For 8 films with (110) faces, the density of states near the Fermi level and work function were calculated with MS2 using GPAW, and the results are given below. All structures used here had been relaxed beforehand with PBE.

```
crystal       crystal structure                    film  DOS within 0.2 eV of the Fermi level (states/eV per atom)  work function (eV)
AlPt(110)                 P2_13                  10.4 Å                                                       0.36                4.68
TiN(110)              rock salt                   9.0 Å                                                       0.38                3.04
ZnNi(110)                     –  8 Å, Zn at the surface                                                       0.47                4.63
GaCo(110)             CsCl type                  10.2 Å                                                       0.53                4.90
ZnNi2Hg(110)                  –  8 Å, Hg at the surface                                                       0.63                4.62
Fe(110)                     bcc                  10.0 Å                                                       1.09                4.85
Ta(110)                       –  9 Å, Ta at the surface                                                       1.32                4.90
RhIr(110)                  Pmmm                   6.7 Å                                                       1.41                5.26
```

At 1.41 states/eV per atom, RhIr(110) showed the highest density of states near the Fermi level of the table. AlPt(110) showed the lowest density of states near the Fermi level, at 0.36 states/eV per atom. A larger work function generally went together with a higher density of states near the Fermi level. Against this tendency, the density of states near the Fermi level of AlPt(110) (0.36 states/eV per atom) was lower than that of ZnNi2Hg(110) (0.63 states/eV per atom), even though its work function was larger (4.68 eV against 4.62 eV). Although GaCo(110) and Fe(110) were nearly matched in work function (4.90 eV against 4.85 eV), the density of states near the Fermi level came out at 0.53 states/eV per atom for GaCo(110) and 1.09 states/eV per atom for Fe(110).